Results for crystals of space group I-4 that contain selenium: formation energy and lattice parameter c

Below are formation energy and lattice parameter c of 7 crystals of space group I-4 that contain selenium. All values come from SG4 calculations run in VASP.

| crystal | formation energy (eV/atom) | c (Å) |
|---|---|---|
| MgCu2GeSe4 | -0.4290 | 11.327 |
| Cu2ZnSnSe4 | -0.3457 | 11.314 |
| ZnCu2GeSe4 | -0.3177 | 11.056 |
| CdCu2GeSe4 | -0.2809 | 11.385 |
| InCu2BSe4 | -0.2209 | 10.797 |
| CuAgHgSnSe4 | -0.2168 | 11.552 |
| TlCu2BSe4 | -0.1146 | 10.973 |

In this set, the lattice parameter c does not follow the formation energy in any clear way. The lattice parameter c is largest for CuAgHgSnSe4 and smallest for InCu2BSe4, at 11.552 Å and 10.797 Å.